**Table of minimum optical phonon frequency and volume per atom: crystals of space group R3**

This table holds calculated minimum optical phonon frequency and volume per atom for 10 crystals of space group R3. The method was PET-OMAD-S, and the program was UPET.

```json
[
  {"crystal": "Ga3InO6", "min. optical phonon at Γ (cm⁻¹)": 137, "volume per atom (Å³)": 10.4},
  {"crystal": "Ta3ZnMo3Ge", "min. optical phonon at Γ (cm⁻¹)": 103, "volume per atom (Å³)": 15.7},
  {"crystal": "Hg2Ge2N3Cl3", "min. optical phonon at Γ (cm⁻¹)": 25, "volume per atom (Å³)": 17.0},
  {"crystal": "Si13C", "min. optical phonon at Γ (cm⁻¹)": 152, "volume per atom (Å³)": 18.2},
  {"crystal": "AlGa7Sb2As6", "min. optical phonon at Γ (cm⁻¹)": 57, "volume per atom (Å³)": 22.1},
  {"crystal": "SrSiP", "min. optical phonon at Γ (cm⁻¹)": -135, "volume per atom (Å³)": 22.6},
  {"crystal": "SrSiAs", "min. optical phonon at Γ (cm⁻¹)": -88, "volume per atom (Å³)": 25.0},
  {"crystal": "SrSiSb", "min. optical phonon at Γ (cm⁻¹)": -60, "volume per atom (Å³)": 29.2},
  {"crystal": "SrGeSb", "min. optical phonon at Γ (cm⁻¹)": -44, "volume per atom (Å³)": 30.2},
  {"crystal": "SrSnSb", "min. optical phonon at Γ (cm⁻¹)": -33, "volume per atom (Å³)": 34.5}
]
```

Si13C has the highest minimum optical phonon frequency in the table, 152 cm⁻¹. The lowest belongs to SrSiP, with −135 cm⁻¹. Broadly, volume per atom falls as minimum optical phonon frequency rises. SrSnSb and SrSiP go against this tendency. The minimum optical phonon frequency of SrSnSb is −33 cm⁻¹ and that of SrSiP is −135 cm⁻¹, but the volume per atom of SrSnSb, 34.5 Å³, is larger than that of SrSiP, 22.6 Å³. For SrSiSb −60 cm⁻¹, SrGeSb −44 cm⁻¹, SrSnSb −33 cm⁻¹, which differ only in one element from the same group, the minimum optical phonon frequency rises steadily. The 5 crystals that contain strontium have a mean minimum optical phonon frequency of −72 cm⁻¹, the others one of 95 cm⁻¹.

Phonon frequencies below zero in the table are imaginary ones. Their presence means the structure does not hold in this form.